The density of states near the Fermi level and maximum atomic spin moment of films that contain nickel

For 12 films that contain nickel, the following table gives the density of states near the Fermi level and maximum atomic spin moment. All values were calculated with PBE, using FLEUR MaX-R8.1.

| crystal | crystal structure | film | DOS within 0.2 eV of the Fermi level (states/eV per atom) | max. spin moment of an atom (μB) |
|---|---|---|---|---|
| CoNi3Pt2(100) | C2/m | 12.8 Å | 1.378 | 2.01 |
| CoNi(111) | – | 8 Å, Ni at the surface | 1.398 | 1.75 |
| Mn2Fe2Ni(001) | – | 7 Å, Mn at the surface | 0.871 | 3.72 |
| Fe2NiW2(001) | – | 7 Å, W at the surface | 1.498 | 1.84 |
| NiCu3Pt(001) | – | 13 Å, Ni at the surface | 0.998 | 0.64 |
| Fe4Ni(111) | – | 8 Å, Ni at the surface | 0.969 | 2.75 |
| MnZnNi2(110) | – | 8 Å, Mn at the surface | 0.592 | 3.82 |
| Fe2NiO3(001) | – | 13 Å, Fe at the surface | 0.726 | 3.59 |
| Fe3Ni5Ru2(110) | – | 9 Å, Ru at the surface | 1.071 | 2.76 |
| NiPt(100) | C2/m | 17.4 Å | 1.548 | 0.86 |
| Fe2Ni(001) | I4/mmm | 16.7 Å | 0.886 | 2.83 |
| NiAg2Pd(110) | Pmmm | 9.1 Å | 1.033 | 0.63 |

Of all the crystals listed, NiPt(100) has the highest density of states near the Fermi level (1.548 states/eV per atom) and MnZnNi2(110) the lowest (0.592 states/eV per atom). On the whole, the density of states near the Fermi level is lower where the maximum atomic spin moment is larger, though the tendency is not without exceptions. An exception is Fe2NiW2(001): its maximum atomic spin moment is larger than that of NiAg2Pd(110) (1.84 μB against 0.63 μB), yet its density of states near the Fermi level is higher (1.498 states/eV per atom against 1.033 states/eV per atom). Another counter-example is provided by CoNi3Pt2(100) and NiCu3Pt(001). Of the two, CoNi3Pt2(100) has the larger maximum atomic spin moment (2.01 μB against 0.64 μB), but its density of states near the Fermi level (1.378 states/eV per atom) is higher than that of NiCu3Pt(001) (0.998 states/eV per atom). The 3 crystals that contain platinum have a mean density of states near the Fermi level of 1.308 states/eV per atom, the others one of 1.005 states/eV per atom.